# Crystals of space group P-3m1: degree of spin polarisation near the Fermi level and density of states near the Fermi level

The table lists the degree of spin polarisation near the Fermi level and density of states near the Fermi level of 6 crystals of space group P-3m1, calculated with PBEsol in PySCF. Mean atomic mass is derived from composition and is not a calculated result.

| crystal | mean atomic mass (u) | degree of spin polarisation (%) | DOS within 0.2 eV of the Fermi level (states/eV per atom) |
|---|---|---|---|
| Nd2Se3 | 105 | 93.3 | 3.082 |
| Pr2SeO2 | 79 | 100.0 | 2.687 |
| Pr2TeO2 | 88 | 93.9 | 2.126 |
| Dy2CF2 | 75 | 91.3 | 1.924 |
| EuAl2Si2 | 52 | 34.9 | 0.256 |
| EuZn2Sb2 | 105 | 38.7 | 0.104 |

The degree of spin polarisation near the Fermi level is highest for Pr2SeO2 and lowest for EuAl2Si2, at 100.0 % and 34.9 %. The density of states near the Fermi level mostly follows the degree of spin polarisation near the Fermi level, being higher in crystals whose degree of spin polarisation near the Fermi level is higher. The tendency fails for Pr2SeO2 compared with Nd2Se3: degree of spin polarisation near the Fermi level 100.0 % against 93.3 %, yet density of states near the Fermi level 2.687 states/eV per atom against 3.082 states/eV per atom, so its density of states near the Fermi level is lower despite its higher degree of spin polarisation near the Fermi level.